## The band gap, density and volume per atom of crystals of space group I4_1/amd

Using vdW-DF-C09 in SIESTA 5.4.2, we calculated the band gap, density and volume per atom of 11 crystals of space group I4_1/amd, and the results are collected in the table below.

| crystal | band gap (eV) | density (g/cm³) | volume per atom (Å³) |
|---|---|---|---|
| SiO2 | 5.8 | 3.796 | 8.8 |
| ZrSiO4 | 4.6 | 4.631 | 11.0 |
| HfO2 | 4.3 | 8.367 | 13.9 |
| ZrO2 | 3.8 | 4.765 | 14.3 |
| TiO2 | 2.0 | 3.893 | 11.4 |
| SrCu2O2 | 1.7 | 5.739 | 14.3 |
| BaCu2O2 | 1.5 | 6.104 | 16.1 |
| CaCu2O2 | 1.4 | 5.183 | 12.8 |
| SnO2 | 0.9 | 5.806 | 14.4 |
| LuVS4 | 0.5 | 4.348 | 22.5 |
| LuAsS4 | 0.0 | 4.431 | 23.6 |

On the whole, crystals with a larger band gap have a smaller volume per atom, though the rule is not strict. One pair that breaks the pattern is ZrO2 and CaCu2O2. Although ZrO2 has a larger band gap (3.8 eV, compared with 1.4 eV for CaCu2O2), its volume per atom is larger (14.3 Å³, compared with 12.8 Å³). Moving one element down its group, the volume per atom rises at every step: CaCu2O2 12.8 Å³, SrCu2O2 14.3 Å³, BaCu2O2 16.1 Å³.